**Substitution energy, maximum atomic spin moment and maximum gap near the Fermi level across cadmium-doped crystals**

For 6 cadmium-doped crystals I calculated the substitution energy, maximum atomic spin moment and maximum gap near the Fermi level with PBE, using the unnamed code, and collected the results below.

```
crystal     crystal structure                      defect  substitution energy (eV)  max. spin moment of an atom (μB)  max. gap near the Fermi level (eV)
MnS                      R-3m  Cd-doped, cell of 28 atoms                       0.4                              4.12                               0.782
Ga2MoO6              P4_2/mnm  Cd-doped, cell of 36 atoms                       3.3                              0.37                               0.923
EuY2Se4                 I-42d  Cd-doped, cell of 28 atoms                       3.4                              6.65                               0.582
ScAlMgO4                  R3m  Cd-doped, cell of 28 atoms                       6.9                              0.21                               3.365
Be2Al3GaO8                 Pm  Cd-doped, cell of 42 atoms                       7.3                              0.44                               3.279
LuScSi2O7                  C2  Cd-doped, cell of 44 atoms                       8.0                              0.11                               4.418
```

There is a rough trend. A higher substitution energy usually comes with a larger maximum gap near the Fermi level. Cd-doped EuY2Se4 and Cd-doped MnS go against this. Cd-doped EuY2Se4 has the higher substitution energy of the two (3.4 eV against 0.4 eV), yet its maximum gap near the Fermi level is smaller: 0.582 eV against 0.782 eV. Cd-doped LuScSi2O7 has the highest substitution energy in the table at 8.0 eV, and Cd-doped MnS the lowest at 0.4 eV.